The table below lists bulk modulus, mean nearest-neighbour distance, density and elastic constant C11 for 7 crystals that contain lithium, all calculated with SCAN in GPAW.

| crystal | structure | bulk modulus (GPa) | mean nearest-neighbour distance (Å) | density (g/cm³) | C11 (GPa) |
|---|---|---|---|---|---|
| LiCl | rock salt | 37.18 | 2.5557 | 2.108 | 66.7 |
| CaLiH3 | cubic perovskite | 50.91 | 1.9524 | 1.772 | 137.0 |
| LiBr | rock salt | 28.83 | 2.7405 | 3.503 | 51.1 |
| Li3AuO | Pm-3m | 58.46 | 2.1329 | 6.350 | 97.3 |
| LiH | rock salt | 36.13 | 2.0088 | 0.814 | 82.5 |
| LiI | rock salt | 22.32 | 3.0105 | 4.073 | 38.8 |
| LiF | rock salt | 80.32 | 2.0059 | 2.668 | 147.4 |

LiF comes out on top for elastic constant C11 with 147.4 GPa, while LiI sits at the bottom with 38.8 GPa. In most cases a higher elastic constant C11 goes along with a smaller mean nearest-neighbour distance. Li3AuO and LiH are a case where it does not hold. Li3AuO has 97.3 GPa for elastic constant C11 and LiH has 82.5 GPa, yet the mean nearest-neighbour distance of Li3AuO is larger, at 2.1329 Å against 2.0088 Å. The elastic constant C11 drops steadily through LiF 147.4 GPa, LiCl 66.7 GPa, LiBr 51.1 GPa, LiI 38.8 GPa, as one element moves down its group.